**Calculated volume per atom, transverse speed of sound and Young's modulus of crystals that contain iron**

The table lists the volume per atom, transverse speed of sound and Young's modulus of 12 crystals that contain iron, calculated with MACE-MPA-0 in MACE 0.3.16.

| crystal | volume per atom (Å³) | transverse speed of sound (km/s) | Young's modulus (GPa) |
|---|---|---|---|
| FeCoB (Ima2) | 8.8 | 4.4 | 373 |
| Al2FeCo (Heusler) | 11.6 | 4.5 | 296 |
| Fe5Cu3 (I4/mmm) | 12.0 | 2.7 | 153 |
| Fe2Co3Pt (Cmmm) | 12.4 | 2.2 | 140 |
| FeCoNiPt (P4/mmm) | 12.7 | 2.9 | 265 |
| FeRuBi2O6 (R3) | 13.0 | 2.2 | 106 |
| Fe3Co4Pt5 (Pmmm) | 13.4 | 2.6 | 255 |
| CdFeCo2 (P4/mmm) | 13.5 | 2.8 | 177 |
| MnFePt2 (Pmmm) | 14.4 | 2.2 | 190 |
| FePd4 (R-3m) | 14.9 | 2.3 | 148 |
| Ga2FeAg (Amm2) | 15.4 | 1.7 | 65 |
| Sc3Hf3FeTe2 (Amm2) | 21.5 | 2.1 | 95 |

In most cases, the crystals with the higher transverse speed of sound have the smaller volume per atom. Exceptions exist. For CdFeCo2, the transverse speed of sound is 2.8 km/s and the volume per atom 13.5 Å³, for Fe2Co3Pt they are 2.2 km/s and 12.4 Å³, so the transverse speed of sound of CdFeCo2 is higher while its volume per atom is larger.

The tendency also fails for FeCoNiPt and Fe5Cu3: with 2.9 km/s against 2.7 km/s, FeCoNiPt has a higher transverse speed of sound, while its volume per atom of 12.7 Å³ is larger than Fe5Cu3's 12.0 Å³. The largest volume per atom in the table belongs to Sc3Hf3FeTe2, 21.5 Å³, the smallest to FeCoB, 8.8 Å³.